The table lists the calculated surface energy and mean nearest-neighbour distance of 11 films that contain aluminium. All values were obtained with PET-MAD-S 1.6+D3(BJ) in UPET 0.3.1.

| crystal | crystal structure | film | surface energy (J/m²) | mean nearest-neighbour distance (Å) |
|---|---|---|---|---|
| InAlN2(110) | I-42d | 10.0 Å | 2.17 | 1.91 |
| AlBN2(11-20) | P3m1 | 4.3 Å | 1.73 | 1.57 |
| ScAlN2(110) | P4/mmm | 8.6 Å | 1.57 | 2.06 |
| AlBSbAs(11-20) | R3m | 5.8 Å | 1.07 | 2.18 |
| AlAs(110) | zinc blende | 6.1 Å | 1.03 | 2.43 |
| Al2O3(100) | C2/m | 11.5 Å | 1.00 | 1.78 |
| AlGaInAs3(11-20) | P3m1 | 6.2 Å | 0.84 | 2.47 |
| Al4BSb5(100) | Imm2 | 6.3 Å | 0.80 | 2.49 |
| Al2SbP(11-20) | R3m | 10.3 Å | 0.77 | 2.42 |
| Al4GaSb5(11-20) | R3m | 8.8 Å | 0.77 | 2.65 |
| AlIn2Sb2As(11-20) | P3m1 | 9.0 Å | 0.64 | 2.64 |

As a tendency, the crystals with the higher surface energies have the smaller mean nearest-neighbour distances. Compared with Al2O3(100), ScAlN2(110) has a higher surface energy (1.57 J/m² against 1.00 J/m²) but a mean nearest-neighbour distance that is larger (2.06 Å against 1.78 Å). This pair runs against the tendency. The comparison of AlGaInAs3(11-20) with Al2SbP(11-20) gives a further exception. Although the surface energy of AlGaInAs3(11-20) is higher (0.84 J/m² against 0.77 J/m²), its mean nearest-neighbour distance is larger than that of Al2SbP(11-20) (2.47 Å against 2.42 Å). Al4GaSb5(11-20) shows the largest mean nearest-neighbour distance in the table, 2.65 Å. The smallest mean nearest-neighbour distance, 1.57 Å, belongs to AlBN2(11-20).